Density and volume per atom of crystals of two elements

Using VASP 6.6.1 with r2SCAN, the density and volume per atom were calculated for 12 crystals of two elements. The table below shows what came out. The column with the mean atomic mass is different from the others, because it depends only on the formula and not on any calculation.

| crystal | structure | mean atomic mass (u) | density (g/cm³) | volume per atom (Å³) |
|---|---|---|---|---|
| CuAu | P4/mmm | 130.3 | 14.84 | 14.58 |
| NiTc | WC type | 77.8 | 10.36 | 12.48 |
| KPt | WC type | 117.1 | 9.62 | 20.22 |
| HgSb2 | fluorite | 148.0 | 8.20 | 29.98 |
| PbTe | NiAs type | 167.4 | 7.85 | 35.43 |
| AgAs | rock salt | 91.4 | 7.74 | 19.62 |
| SnO | zinc blende | 67.4 | 5.61 | 19.94 |
| GaSb | wurtzite | 95.7 | 5.51 | 28.83 |
| AgI | wurtzite | 117.4 | 5.50 | 35.44 |
| TiO2 | P2_1/c | 26.6 | 4.55 | 9.70 |
| Al2Cu | I4/mcm | 39.2 | 4.52 | 14.40 |
| NaH | I4/mmm | 12.0 | 1.45 | 13.77 |

There is a tendency in the table: where the mean atomic mass is higher, the volume per atom is usually larger as well. It is a tendency, not a strict law, so some crystals may not follow it. One exception is given by CuAu and GaSb, with values of mean atomic mass of 130.3 u and 95.7 u and values of volume per atom of 14.58 Å³ and 28.83 Å³. Here the crystal with the higher mean atomic mass, CuAu, has the smaller volume per atom.

Of all the crystals in the table, AgI has the largest volume per atom, at 35.44 Å³, and TiO2 has the smallest volume per atom, at 9.70 Å³. It is instructive to compare KPt with AgI. Their mean atomic mass is almost the same (117.1 u and 117.4 u), yet the volume per atom is 20.22 Å³ for KPt and 35.44 Å³ for AgI.